Calculated values of Drude plasma energy and mean nearest-neighbour distance are reported here for 11 crystals that contain tellurium. All calculations used PBE+D3(BJ) as implemented in GPAW.

```
crystal   structure  Drude plasma energy (eV)  mean nearest-neighbour distance (Å)
PdTe2     CdI2 type                      5.97                               2.7063
PdTeSe         P3m1                      5.45                               2.6112
IrTe2     CdI2 type                      5.31                               2.6500
TaTe2          R-3m                      4.21                               2.7851
PtTeSe         P3m1                      4.07                               2.6091
TiTe2     CdI2 type                      3.47                               2.7444
ZrTe2     CdI2 type                      3.21                               2.8811
PtTeS          P3m1                      3.20                               2.5430
HfTe2     CdI2 type                      2.92                               2.8690
ZrWTeSe3       P3m1                      2.36                               2.6439
HfTeS          P3m1                      1.91                               2.6509
```

The highest Drude plasma energy in the table belongs to PdTe2 (5.97 eV), the lowest to HfTeS (1.91 eV). No clear relation between mean nearest-neighbour distance and Drude plasma energy is seen in this table. IrTe2 and HfTeS have nearly the same mean nearest-neighbour distance (2.6500 Å and 2.6509 Å) but clearly different Drude plasma energies (5.31 eV and 1.91 eV).